13 crystals that contain silicon are listed below with their mean nearest-neighbour distance, elastic constant C11 and elastic constant C12. All values were calculated with MACE-MPA-0 in MACE.

| crystal | mean nearest-neighbour distance (Å) | C11 (GPa) | C12 (GPa) |
|---|---|---|---|
| ScNbSi2O8 (I-4m2) | 1.72 | 339.45 | 72.42 |
| Si5SnC6 (P3m1) | 1.91 | 389.36 | 116.27 |
| CdSiSeC (P3m1) | 2.06 | 46.23 | 49.45 |
| HfSi3Ge2C2 (P3m1) | 2.15 | 196.65 | 82.89 |
| Si12Sn3C (P3m1) | 2.28 | 114.07 | 52.51 |
| SiSe2 (I-42d) | 2.31 | 42.32 | 1.82 |
| Zr6AlSiC4 (P-6m2) | 2.40 | 324.47 | 101.33 |
| Li2HgSiSe4 (I-42m) | 2.42 | 46.44 | 29.14 |
| Pd3RuSi3Ge (R3) | 2.51 | 169.54 | 67.15 |
| RuWSi (half-Heusler) | 2.53 | 353.84 | 225.85 |
| NdNiAuSi3 (P-6m2) | 2.58 | 66.93 | 156.82 |
| PtSi (CsCl type) | 2.66 | 176.06 | 201.26 |
| Sr3SiS (P3m1) | 3.05 | 33.25 | 34.04 |

Where the elastic constant C12 is higher, the elastic constant C11 is usually higher too. One case against the trend: for NdNiAuSi3 the elastic constant C12 is 156.82 GPa and the elastic constant C11 is 66.93 GPa, for ScNbSi2O8 the elastic constant C12 is 72.42 GPa and the elastic constant C11 is 339.45 GPa. The higher elastic constant C12 here comes with the lower elastic constant C11.

The same holds for PtSi against Si5SnC6: elastic constant C12 201.26 GPa against 116.27 GPa, hence higher for PtSi, while the elastic constant C11 of PtSi (176.06 GPa) is lower than the 389.36 GPa of Si5SnC6. The mean elastic constant C12 is 26.80 GPa among the 3 crystals that contain selenium and 111.05 GPa among the others.